Table of mean nearest-neighbour distance, elastic constant C33, maximum zone-centre phonon frequency without LO shift and shear modulus for crystals of space group P6_3/mmc that contain bismuth

The table covers 7 crystals of space group P6_3/mmc that contain bismuth. For each one it lists the mean nearest-neighbour distance, elastic constant C33, maximum zone-centre phonon frequency without LO shift and shear modulus, as calculated in VASP with PBEsol.

| crystal | mean nearest-neighbour distance (Å) | C33 (GPa) | max. phonon at Γ, no LO shift (cm⁻¹) | shear modulus (GPa) |
|---|---|---|---|---|
| GaBiO3 | 2.0165 | 216 | 675.38 | 45.7 |
| NaBeBi | 2.7620 | 33 | 488.10 | 22.3 |
| SrAl2Bi2 | 2.8251 | 65 | 382.43 | 23.1 |
| BaLiBi | 3.1295 | 39 | 318.91 | 23.0 |
| Na3Bi | 3.1612 | 43 | 185.06 | 10.7 |
| BaAgBi | 3.1086 | 44 | 129.67 | 24.8 |
| K3Bi | 3.5691 | 26 | 124.49 | 5.9 |

The highest elastic constant C33 in the table belongs to GaBiO3, at 216 GPa, and the lowest to K3Bi, at 26 GPa. As a rule, the crystals with a higher shear modulus also have a higher elastic constant C33, though the rule is not strict. A counterexample is NaBeBi, which has a higher shear modulus than Na3Bi (22.3 GPa against 10.7 GPa) and still an elastic constant C33 that is lower (33 GPa against 43 GPa).